### Computed maximum atomic spin moment and gap between filled and empty levels for a set of carbon-doped crystals

Using GPAW 26.7.0, we computed the maximum atomic spin moment and gap between filled and empty levels of 9 carbon-doped crystals at the PBE level. The results are listed in the table. The crystal structures used in these calculations had been relaxed beforehand with PBEsol.

| crystal | crystal structure | defect | max. spin moment of an atom (μB) | gap between filled and empty levels (eV) |
|---|---|---|---|---|
| TaNO | P2_1/c | C-doped, cell of 24 atoms | 0.14 | 0.00 |
| GaAlN2 | P3m1 | C-doped, cell of 36 atoms | 0.15 | 0.00 |
| Ge2SnN4 | Imma | C-doped, cell of 28 atoms | 0.16 | 0.00 |
| BN | – | C-doped, sheet, cell of 32 atoms | 0.18 | 0.61 |
| MgSiN2 | Pna2_1 | C-doped, cell of 32 atoms | 0.19 | 0.44 |
| Li4NF | I4_1/a | C-doped, cell of 48 atoms | 0.20 | 0.32 |
| Si3Ge3N8 | Pm | C-doped, cell of 28 atoms | 0.23 | 0.52 |
| Ge3Sn3N8 | R3 | C-doped, cell of 28 atoms | 0.24 | 0.64 |
| Ge2SiN4 | Pm | C-doped, cell of 28 atoms | 0.24 | 0.62 |

Separating the 4 crystals that contain germanium from the rest gives mean values of the maximum atomic spin moment of 0.22 μB and 0.17 μB, respectively. The maximum atomic spin moment and the gap between filled and empty levels are positively correlated: where the maximum atomic spin moment is larger, the gap between filled and empty levels is usually larger too. This trend is not without exceptions. C-doped Li4NF has a larger maximum atomic spin moment than C-doped BN (0.20 μB against 0.18 μB), yet its gap between filled and empty levels is smaller (0.32 eV against 0.61 eV).